**Computed defect formation energy and maximum shift of a host atom for a set of point defects in crystals that contain tin**

A table of 12 point defects in crystals that contain tin is given below, with the defect formation energy and maximum shift of a host atom of each. These quantities were computed with PET-OMat-S, and UPET was used for the calculations.

| crystal | crystal structure | defect | defect formation energy (eV) | max. shift of a host atom (Å) |
|---|---|---|---|---|
| SiGe7Sn2 | R3m | Li interstitial, cell of 31 atoms | -0.26 | 0.11 |
| Li7Sn2 | Cmmm | Li vacancy (site 1 of 6), cell of 35 atoms | 0.28 | 0.32 |
| SnSiO4 | P-42_1m | Sn vacancy, cell of 23 atoms | 9.49 | 0.11 |
| SnPbSeS | R3m | H interstitial, cell of 29 atoms | 0.95 | 0.43 |
| Si14GeSn | P-42m | Si vacancy (site 3 of 5), cell of 31 atoms | 2.92 | 0.41 |
| SiGe2Sn | R3m | Sn-on-Si antisite (site 2 of 2), cell of 32 atoms | -0.09 | 0.15 |
| Mg2SnBr6 | – | Mg vacancy, sheet, cell of 26 atoms | 4.32 | 0.58 |
| Si3Ge4Sn | P-43m | Si interstitial, cell of 33 atoms | 3.16 | 0.12 |
| Cu3Ag3Sn2 | Pm | Ag vacancy (site 2 of 3), cell of 31 atoms | 0.13 | 0.45 |
| Sn3Te2S | P-3m1 | Sn vacancy (next to 3 S and 3 Te), cell of 23 atoms | 0.50 | 0.33 |
| Si11Sn | P-4m2 | Si vacancy (site 6 of 6), cell of 23 atoms | 3.39 | 0.91 |
| Si2Ge3SnN8 | Pm | Sn-on-Si antisite (site 2 of 2), cell of 42 atoms | 3.69 | 0.40 |

If the maximum shift of a host atom and the defect formation energy of the crystals are compared, no clear pattern is found. Here the defects carry no charge. Atoms are taken from or given to the pure elements when the energies are calculated.